The table below summarises the electron affinity, mean nearest-neighbour distance and minimum direct gap of 19 films that contain bromine. All values were obtained from PBEsol calculations performed in GPAW.

```json
[
  {"crystal": "SiGe3Br(010)", "crystal structure": "–", "film": "13 Å, H-capped, Br at the surface", "electron affinity (eV)": 5.155, "mean nearest-neighbour distance (Å)": 2.370, "minimum direct gap (eV)": 0.158},
  {"crystal": "AgBi2S3Br(010)", "crystal structure": "P2_1/m", "film": "8.0 Å", "electron affinity (eV)": 4.339, "mean nearest-neighbour distance (Å)": 2.555, "minimum direct gap (eV)": 0.832},
  {"crystal": "CuAgBrCl(11-20)", "crystal structure": "P3m1", "film": "7.9 Å", "electron affinity (eV)": 4.449, "mean nearest-neighbour distance (Å)": 2.355, "minimum direct gap (eV)": 1.101},
  {"crystal": "Ca2BrN(11-20)", "crystal structure": "R-3m", "film": "3.7 Å", "electron affinity (eV)": 1.840, "mean nearest-neighbour distance (Å)": 2.385, "minimum direct gap (eV)": 1.108},
  {"crystal": "In2IBr(010)", "crystal structure": "Amm2", "film": "9.3 Å", "electron affinity (eV)": 3.672, "mean nearest-neighbour distance (Å)": 3.029, "minimum direct gap (eV)": 1.329},
  {"crystal": "CsAuBr3(100)", "crystal structure": "I4/mmm", "film": "7.6 Å", "electron affinity (eV)": 5.017, "mean nearest-neighbour distance (Å)": 2.711, "minimum direct gap (eV)": 1.497},
  {"crystal": "Rb2SnBr6(111)", "crystal structure": "Fm-3m", "film": "6.1 Å", "electron affinity (eV)": 4.675, "mean nearest-neighbour distance (Å)": 2.817, "minimum direct gap (eV)": 1.705},
  {"crystal": "Tl3IBr2(11-20)", "crystal structure": "P-6m2", "film": "6.8 Å", "electron affinity (eV)": 3.159, "mean nearest-neighbour distance (Å)": 3.121, "minimum direct gap (eV)": 2.119},
  {"crystal": "Cs2Ga2Br3Cl3(110)", "crystal structure": "Fmm2", "film": "7.5 Å", "electron affinity (eV)": 3.108, "mean nearest-neighbour distance (Å)": 2.560, "minimum direct gap (eV)": 2.563},
  {"crystal": "YTlBr4(010)", "crystal structure": "Cmmm", "film": "10.5 Å", "electron affinity (eV)": 3.587, "mean nearest-neighbour distance (Å)": 2.846, "minimum direct gap (eV)": 3.045},
  {"crystal": "KBrO4(001)", "crystal structure": "I4_1/a", "film": "13.0 Å", "electron affinity (eV)": 4.499, "mean nearest-neighbour distance (Å)": 1.847, "minimum direct gap (eV)": 3.106},
  {"crystal": "PbBr2(100)", "crystal structure": "rutile", "film": "7.0 Å", "electron affinity (eV)": 3.625, "mean nearest-neighbour distance (Å)": 2.835, "minimum direct gap (eV)": 3.125},
  {"crystal": "NaBr(110)", "crystal structure": "rock salt", "film": "8.4 Å", "electron affinity (eV)": 2.334, "mean nearest-neighbour distance (Å)": 2.860, "minimum direct gap (eV)": 3.714},
  {"crystal": "Cs5Br4Cl(100)", "crystal structure": "I4/m", "film": "22.6 Å", "electron affinity (eV)": 1.380, "mean nearest-neighbour distance (Å)": 3.485, "minimum direct gap (eV)": 4.079},
  {"crystal": "RbK2Br3(001)", "crystal structure": "–", "film": "10 Å, K at the surface", "electron affinity (eV)": 1.819, "mean nearest-neighbour distance (Å)": 3.316, "minimum direct gap (eV)": 4.261},
  {"crystal": "Cs2BrCl(11-20)", "crystal structure": "R-3m", "film": "5.0 Å", "electron affinity (eV)": 1.275, "mean nearest-neighbour distance (Å)": 3.285, "minimum direct gap (eV)": 4.272},
  {"crystal": "Li4BrCl3(010)", "crystal structure": "C2/m", "film": "9.1 Å", "electron affinity (eV)": 1.665, "mean nearest-neighbour distance (Å)": 2.455, "minimum direct gap (eV)": 4.716},
  {"crystal": "Na2BrCl(110)", "crystal structure": "P4/mmm", "film": "5.8 Å", "electron affinity (eV)": 1.978, "mean nearest-neighbour distance (Å)": 2.807, "minimum direct gap (eV)": 4.719},
  {"crystal": "LiBr(001)", "crystal structure": "rock salt", "film": "16.5 Å", "electron affinity (eV)": 1.664, "mean nearest-neighbour distance (Å)": 2.659, "minimum direct gap (eV)": 4.924}
]
```

A larger minimum direct gap is, for the most part, accompanied by a smaller electron affinity. Comparing KBrO4(001) with Ca2BrN(11-20) illustrates a departure from the trend. With a minimum direct gap of 3.106 eV against 1.108 eV, KBrO4(001) might be expected to follow the pattern, yet its electron affinity of 4.499 eV is larger than the 1.840 eV found for Ca2BrN(11-20). Across the table, the electron affinity spans from 1.275 eV in Cs2BrCl(11-20) up to 5.155 eV in SiGe3Br(010).